### Formation energy and shear modulus of crystals of space group I4mm from calculation

The formation energy and shear modulus in this table belong to 17 crystals of space group I4mm and result from calculations with PET-OMat-S in UPET 0.3.1.

| crystal | formation energy (eV/atom) | shear modulus (GPa) |
|---|---|---|
| FeCo8Se3S5 | −0.334 | 44.6 |
| CoW2Si3Ge3 | −0.026 | 72.0 |
| HfPdBi | −0.318 | 19.6 |
| Ta4Se3SN4 | −0.775 | 73.4 |
| VAlMo | −0.198 | 65.8 |
| CoRhRu | 0.101 | 144.1 |
| Hf4Si4P2ICl | −0.700 | 66.9 |
| ZrHfIn6 | −0.151 | 32.4 |
| ZrTi3NbN5 | −1.580 | 136.3 |
| CoPtRuSi6 | −0.407 | 39.7 |
| SrAg2BiP | −0.339 | 16.6 |
| VSiGe | −0.220 | 102.2 |
| AlCoCu | −0.209 | 67.5 |
| ZrTiAl6 | −0.430 | 75.0 |
| Mn4FeCo4Ni4Cu3 | 0.033 | 57.2 |
| Co3Ni2Pd2 | 0.036 | 79.1 |
| AlIn2SbP2 | 0.000 | 27.6 |

CoRhRu has the highest formation energy in the table, 0.101 eV/atom, and ZrTi3NbN5 has the lowest, −1.580 eV/atom. The shear modulus and the formation energy show no clear relation in this table. The 3 crystals that contain zirconium have a mean formation energy of −0.720 eV/atom. The others average −0.240 eV/atom.